Worked example on crystals that contain sulfur: band gaps

The values in the table were not taken from experiment but calculated with HSE06@PBE in GPAW: they gave the band gaps of 11 crystals that contain sulfur. The structures used here had first been relaxed with a different method, LDA. We obtained the mean atomic mass from the formula of each crystal, not from the calculations.

| crystal | structure | band gap (eV) | mean atomic mass (u) |
|---|---|---|---|
| NaNbAg2S4 | I-42m | 2.001 | 57.48 |
| Na3LiS4 | P-3m1 | 2.388 | 25.52 |
| CdS | P6_3mc | 2.136 | 72.23 |
| K2SnBiAsS6 | P3 | 2.141 | 61.20 |
| Zr3HfS8 | P-4m2 | 1.736 | 59.05 |
| Cs2Hg2Sb2Se3S3 | Cm | 1.653 | 103.63 |
| IrPS | Pmn2_1 | 1.976 | 85.08 |
| Zn8SeS7 | P3m1 | 2.958 | 51.65 |
| MgZn2S3 | P3m1 | 3.669 | 41.87 |
| Pb2SeS | C2/m | 0.467 | 131.36 |
| Y2Te2S | P-6m2 | 1.496 | 93.01 |

When the crystals were compared by mean atomic mass and by band gap, a higher mean atomic mass was mostly matched by a smaller band gap. For CdS compared with Zr3HfS8, the tendency was reversed. The mean atomic mass was 72.23 u against 59.05 u, while the band gap was 2.136 eV against 1.736 eV, so CdS had the higher mean atomic mass and still the larger band gap. At one end of the range stood MgZn2S3, with a band gap of 3.669 eV, the largest band gap in the table. At the other end stood Pb2SeS, with 0.467 eV.